The following table gives the density and volume per atom for 14 crystals of space group Imm2. These values come from MACE-MPA-0 calculations carried out in MACE. Mean atomic masses are obtained from the formula and are not results of the calculations.

| crystal | mean atomic mass (u) | density (g/cm³) | volume per atom (Å³) |
|---|---|---|---|
| BaSrBi | 144.64 | 5.64 | 42.62 |
| SbAsTe2Se | 106.17 | 6.28 | 28.07 |
| GaIn2Sb2As | 102.97 | 5.38 | 31.80 |
| Ba2Ge3 | 98.51 | 5.01 | 32.66 |
| AlGa2Sb3 | 88.62 | 4.94 | 29.81 |
| Na2Bi2S3O | 72.01 | 5.45 | 21.96 |
| Ni3Pd | 70.62 | 9.64 | 12.17 |
| Zr2HfNb2C2N3 | 61.28 | 8.56 | 11.89 |
| Si2Ge2SnC | 55.36 | 4.71 | 19.51 |
| Ga3AsN2 | 52.02 | 5.76 | 14.99 |
| HfTi2WO8 | 48.84 | 6.94 | 11.69 |
| Zn3SO2 | 43.37 | 4.99 | 14.44 |
| Sc4GaIn2N7 | 41.23 | 5.87 | 11.65 |
| MgZn2O3 | 33.84 | 4.56 | 12.32 |

A larger volume per atom is, in most cases, accompanied by a higher mean atomic mass. Compared with Ni3Pd, Ga3AsN2 has a larger volume per atom (14.99 Å³ against 12.17 Å³) but a lower mean atomic mass (52.02 u against 70.62 u), contrary to the trend. BaSrBi has the largest volume per atom in the table, and Sc4GaIn2N7 has the smallest volume per atom.